Crystals of space group I4mm: Debye temperature and longitudinal speed of sound

Here we look at 11 crystals of space group I4mm. Their Debye temperature and longitudinal speed of sound were calculated with SevenNet-l3i5, using SevenNet, and are collected in the table. No calculation is needed for the mean atomic mass, which is determined by the formula alone.

```
crystal,mean atomic mass (u),elastic Debye temperature (K),longitudinal speed of sound (km/s)
Ba3SrCl4F4,60,225,3.751
TaNb3In2Ge4Sb2,102,265,4.503
Sr3ZrRuO7,47,473,6.405
WSiGe,95,402,5.605
CoNiRuSi6,43,347,6.414
HfTaNbC3,81,550,6.581
Al4CoNiPd2,55,306,5.298
TaNbCrC3,60,606,7.366
Ti2VCN2,31,802,9.131
TaWGe,146,272,4.662
Zr4Ti4CdAg3,83,251,4.508
```

Looking down the Debye temperature column, the largest value belongs to Ti2VCN2 (802 K) and the smallest to Ba3SrCl4F4 (225 K). On the whole, a higher longitudinal speed of sound goes with a higher Debye temperature in this table. A case that runs against it is CoNiRuSi6, whose longitudinal speed of sound of 6.414 km/s exceeds the 6.405 km/s of Sr3ZrRuO7, while its Debye temperature of 347 K is lower than the value for Sr3ZrRuO7, 473 K.